Table of volume per atom and density for crystals of space group F-43m

13 crystals of space group F-43m. Columns: volume per atom and density. Values calculated with PET-MAD-S 1.6, run in UPET. Note on mean atomic mass: derived from the formula only.

| crystal | mean atomic mass (u) | volume per atom (Å³) | density (g/cm³) |
|---|---|---|---|
| HfSnO4 | 60.20 | 29.3 | 3.4 |
| K2AuBi | 121.04 | 28.8 | 7.0 |
| AlInAs2 | 72.91 | 25.6 | 4.7 |
| TaTeS | 113.54 | 24.6 | 7.7 |
| LaYMgOs | 110.59 | 23.5 | 7.8 |
| LiIn2Cu | 75.03 | 18.3 | 6.8 |
| ZrTaV4 | 79.32 | 15.8 | 8.4 |
| Li2ZnAl | 26.56 | 14.7 | 3.0 |
| KLaHfNbO6 | 54.54 | 13.4 | 6.8 |
| BaAlAgH6 | 30.91 | 13.0 | 3.9 |
| BaAlAuH6 | 40.81 | 12.8 | 5.3 |
| KLaTiNbO6 | 41.48 | 12.5 | 5.5 |
| BaAlCuH6 | 25.99 | 11.7 | 3.7 |

Range of volume per atom: from 11.7 Å³ for BaAlCuH6 to 29.3 Å³ for HfSnO4. Where the mean atomic mass is higher, the volume per atom is mostly larger too. LaYMgOs and HfSnO4 go against the trend. Mean atomic mass: 110.59 u and 60.20 u. Volume per atom: 23.5 Å³ and 29.3 Å³, so the volume per atom of LaYMgOs is smaller. KLaTiNbO6 and Li2ZnAl also go against the trend: KLaTiNbO6 has the higher mean atomic mass (41.48 u vs. 26.56 u), but its volume per atom is smaller (12.5 Å³ vs. 14.7 Å³). Crystals that contain barium: 3, mean volume per atom 12.5 Å³. All others: mean 20.7 Å³.

Calculations like these say nothing about whether each crystal can actually be made. Some of them exist only on paper.